We calculated densities of states near the Fermi level for 14 crystals that contain germanium. The runs used rev-vdW-DF2 in CP2K. Results are in the table. The crystal structures were relaxed beforehand with PBEsol. The mean atomic mass is not a calculated result. It follows from the formula.

| crystal | mean atomic mass (u) | DOS within 0.2 eV of the Fermi level (states/eV per atom) |
|---|---|---|
| Si2GeSnC2 (Imm2) | 45 | 0.24 |
| TiSiGe (Fdd2) | 50 | 0.36 |
| SnGeSiC (Pmm2) | 58 | 0.26 |
| TiGe3 (I4/mmm) | 66 | 0.61 |
| HfGeN2 (P4/mmm) | 70 | 0.36 |
| TiWSi2Ge2 (F222) | 72 | 0.39 |
| Pd2SiGe (P2_1) | 78 | 0.29 |
| Pd2Pt2Si3Ge (Pm) | 95 | 0.27 |
| GeSn (P-3m1) | 96 | 0.23 |
| TaVGe (P3m1) | 102 | 0.66 |
| HfFeGe (P-62m) | 102 | 0.56 |
| Ge2SnPb2C (I-4m2) | 115 | 0.27 |
| HfGeTe (P4/nmm) | 126 | 0.20 |
| Hf3Ge2 (P4/mbm) | 136 | 0.68 |

The density of states near the Fermi level ranges from 0.20 states/eV per atom for HfGeTe to 0.68 states/eV per atom for Hf3Ge2. No clear link between the mean atomic mass and the density of states near the Fermi level appears in these results. The 4 crystals that contain tin have a mean density of states near the Fermi level of 0.25 states/eV per atom. The others average 0.44 states/eV per atom.